### Films with (100) faces: calculated surface energy, ionisation energy and mean nearest-neighbour distance

This memo covers 11 films with (100) faces. For each one the table gives the surface energy, ionisation energy and mean nearest-neighbour distance, calculated with PBE in VASP.

\begin{tabular}{lrrrrr}
\hline
crystal & crystal structure & film & surface energy (J/m²) & ionisation energy (eV) & mean nearest-neighbour distance (Å) \\
\hline
LiBeAs(100) & P4/nmm & 5.6 Å & 0.656 & 4.24 & 2.357 \\
YAlGaN3(100) & P2\_1 & 10.2 Å & 1.577 & 3.77 & 1.942 \\
Sr2ZrTiO6(100) & I4/m & 11.4 Å & 0.931 & 6.03 & 2.061 \\
Cs2PdI2F4(100) & C2/m & 13.3 Å & 0.117 & 6.13 & 2.395 \\
Y2Sc3N5(100) & C2/m & 14.3 Å & 2.847 & 3.05 & 2.163 \\
CsClO3(100) & Pmn2\_1 & 13.1 Å & 0.121 & 6.29 & 1.845 \\
Sc5InN6(100) & C2/m & 6.8 Å & 1.180 & 3.74 & 2.229 \\
YNbO4(100) & P2\_1 & 15.6 Å & 0.847 & 6.78 & 2.002 \\
YSc4N5(100) & C2/m & 14.1 Å & 2.801 & 3.81 & 2.160 \\
Zn2CdS3(100) & Cmc2\_1 & 11.9 Å & 0.335 & 6.24 & 2.349 \\
MgPbO2(100) & P4/nmm & 9.6 Å & 0.506 & 4.96 & 2.103 \\
\hline
\end{tabular}

Of all entries, YNbO4(100) shows the highest ionisation energy (6.78 eV), while Y2Sc3N5(100) shows the lowest ionisation energy (3.05 eV). Sorting the table by ionisation energy puts most crystals in roughly the reverse order by surface energy, so a higher ionisation energy usually means a lower surface energy. An example against the trend: YNbO4(100) has a higher ionisation energy than Cs2PdI2F4(100), 6.78 eV compared with 6.13 eV, and still a higher surface energy, 0.847 J/m² compared with 0.117 J/m². The 4 crystals that contain nitrogen have a mean ionisation energy of 3.59 eV. For the others the mean is 5.81 eV.